**Calculated gap between filled and empty levels and maximum atomic spin moment for point defects in crystals that contain calcium**

Here are 10 point defects in crystals that contain calcium with their gap between filled and empty levels and maximum atomic spin moment. The values were calculated with r2SCAN, using VASP 6.6.1. The crystal structures themselves had been relaxed beforehand with a different method, PBEsol.

| crystal | crystal structure | defect | gap between filled and empty levels (eV) | max. spin moment of an atom (μB) |
|---|---|---|---|---|
| CaSO4 | Cmcm | S vacancy, cell of 35 atoms | 1.913 | 1.292 |
| Ca2BrN | R-3m | Br interstitial, +2.25% biaxial strain in the (0001) plane, cell of 29 atoms | 1.831 | 0.527 |
| CaFeSi2O6 | C2/c | 8.33% N | 0.756 | 3.908 |
| CaMgZnO3 | P3m1 | Zn vacancy, cell of 23 atoms | 0.112 | 0.406 |
| CaV2O6 | C2/m | W-doped, cell of 27 atoms | 0.030 | 0.335 |
| CaF2 | Pnma | Ca vacancy, cell of 23 atoms | 0.000 | 0.366 |
| CaTi4P6O24 | R-3 | Ti vacancy (site 1 of 2), cell of 34 atoms | 0.000 | 0.555 |
| Na3CaLuSe4 | P-43m | Na-on-Lu antisite, cell of 36 atoms | 0.000 | 0.198 |
| Ca3SiO5 | R3m | As-doped, cell of 27 atoms | 0.000 | 0.363 |
| CaS | rock salt | 12.5% P | 0.000 | 0.318 |

On the whole, the gap between filled and empty levels goes up with the maximum atomic spin moment: where the maximum atomic spin moment is larger, the gap between filled and empty levels is mostly larger too. An example that does not fit is the Ti vacancy in CaTi4P6O24, whose maximum atomic spin moment of 0.555 μB is larger than the 0.335 μB of W-doped CaV2O6, while its gap between filled and empty levels, at 0.000 eV, is smaller than the 0.030 eV of W-doped CaV2O6.